# Crystals of two elements: elastic constant C12, density of states near the Fermi level and Debye temperature

The table lists elastic constant C12, density of states near the Fermi level and Debye temperature for 14 crystals of two elements. All values were calculated with r2SCAN in VASP 6.6.1.

```
crystal     structure  C12 (GPa)  DOS within 0.2 eV of the Fermi level (states/eV per atom)  elastic Debye temperature (K)
EuB6            Pm-3m         10                                                      0.592                          726.2
Si7C            P-4m2         44                                                      0.025                          711.5
NbCo3      Cu3Au type        185                                                      0.765                          567.5
TaIr3      Cu3Au type        239                                                      0.318                          436.9
V2Sn           I4/mmm        135                                                      0.639                          418.3
Mg3Ni      Cu3Au type         55                                                      0.409                          407.7
Co3Au      Cu3Au type        146                                                      0.717                          379.7
ThRh3      Cu3Au type        138                                                      0.836                          318.0
NbW2      cubic Laves        216                                                      1.001                          309.1
YAu         CsCl type         70                                                      0.531                          219.0
PtSn2        fluorite         84                                                      0.314                          196.1
InAg3           P-6m2         73                                                      0.240                          193.2
LaCd        CsCl type         40                                                      1.325                          179.0
In2Au    antifluorite         57                                                      0.335                          175.0
```

No clear link between density of states near the Fermi level and elastic constant C12 appears here. LaCd has the highest density of states near the Fermi level in the table, 1.325 states/eV per atom. Si7C has the lowest, 0.025 states/eV per atom. Nearly equal density of states near the Fermi level (0.318 states/eV per atom for TaIr3, 0.314 states/eV per atom for PtSn2) comes here with clearly different elastic constant C12, 239 GPa against 84 GPa.